Bulk modulus, formation energy and shear modulus for crystals that contain tungsten

The table lists the bulk modulus, formation energy and shear modulus of 17 crystals that contain tungsten, calculated with SevenNet-l3i5 in SevenNet 0.13.0.

```
crystal            bulk modulus (GPa)  formation energy (eV/atom)  shear modulus (GPa)
TiAlCo8W2 (P3m1)               210.72                     -0.2046                   59
Cr3WMo2N6 (Cm)                 267.31                     -0.4474                  125
Ti2Nb3WN6 (P3m1)               238.77                     -1.0399                   33
MnWMoB2 (Cmmm)                 302.45                     -0.4513                  117
ZrW3Si5 (Cm)                   183.29                     -0.3139                   58
WMo2Si2Ge4 (C2/m)              188.43                     -0.1900                   80
MnFeW4B4 (P4/m)                314.42                     -0.4135                  106
PtW3 (Cu3Au type)              302.66                     -0.0309                   65
TaCo6W (P-6m2)                 289.70                     -0.2263                   76
Zn6WMoN8 (Pm)                  125.92                     -0.2612                   39
RuW7 (Im-3m)                   322.13                      0.0316                   91
TiW3Si5 (Cm)                   207.76                     -0.4121                   70
CrW3B8 (P3m1)                  322.59                     -0.3705                  124
TiCo6W (P-6m2)                 231.12                     -0.2264                   74
W2MoSi4Ge2 (Imm2)              217.87                     -0.2615                   94
W3SiGe5 (Fmm2)                 175.52                     -0.0222                   85
Zr2TiWSi4 (Pm)                 160.70                     -0.6788                   67
```

In this table, the shear modulus does not follow the formation energy in any clear way. The 3 crystals that contain nitrogen have a mean formation energy of -0.5828 eV/atom, the others one of -0.2693 eV/atom.